Crystals that contain germanium: volume per atom and formation energy

This table collects calculated volume per atom and formation energy for 8 crystals that contain germanium, obtained with LDA as implemented in VASP.

| crystal | structure | volume per atom (Å³) | formation energy (eV/atom) |
|---|---|---|---|
| ZrGe3O8 | P2/m | 10.024 | -2.4636 |
| ScTaGe2O6 | Fm-3m | 12.432 | -2.3189 |
| ZrHfCo4Si3Ge | Amm2 | 13.067 | -0.8120 |
| Nb3Co3Si2Ge | P-6 | 13.078 | -0.6503 |
| NiGe | NiAs type | 13.253 | -0.3594 |
| ScAgGe | P-62m | 17.303 | -0.6607 |
| Si11Ge | Pmm2 | 19.991 | 0.0048 |
| BeGeBi2 | R3m | 26.868 | 0.2792 |

For volume per atom, the extremes are BeGeBi2 with 26.868 Å³ and ZrGe3O8 with 10.024 Å³. There is a tendency for the formation energy to be higher where the volume per atom is larger. This does not hold for ScAgGe and Nb3Co3Si2Ge. The volume per atom of ScAgGe is larger (17.303 Å³ against 13.078 Å³), while its formation energy is lower (-0.6607 eV/atom against -0.6503 eV/atom).